Here are 9 crystals of three elements with their density of states near the Fermi level and maximum atomic spin moment. The values were calculated with PBEsol, using FLEUR MaX-R8.1. For the crystal structures, a relaxation with another method, PBE, was done first.

| crystal | DOS within 0.2 eV of the Fermi level (states/eV per atom) | max. spin moment of an atom (μB) |
|---|---|---|
| MnFePd6 (P4/mmm) | 0.760 | 3.84 |
| FeNi2O3 (P-3m1) | 0.886 | 3.69 |
| MnFeNi2 (Pmmm) | 0.908 | 3.25 |
| Fe4Co3Pt (P4/mmm) | 0.913 | 2.83 |
| Mn2FeIr (Heusler) | 0.955 | 2.69 |
| PrNi2Sb2 (I4/mmm) | 3.191 | 2.16 |
| ScFeGe (P-62m) | 1.053 | 1.94 |
| MnCoAs2 (Pmn2_1) | 0.854 | 1.46 |
| AlFe2B2 (Cmmm) | 0.431 | 1.33 |

The density of states near the Fermi level does not follow the maximum atomic spin moment in any obvious way in this set.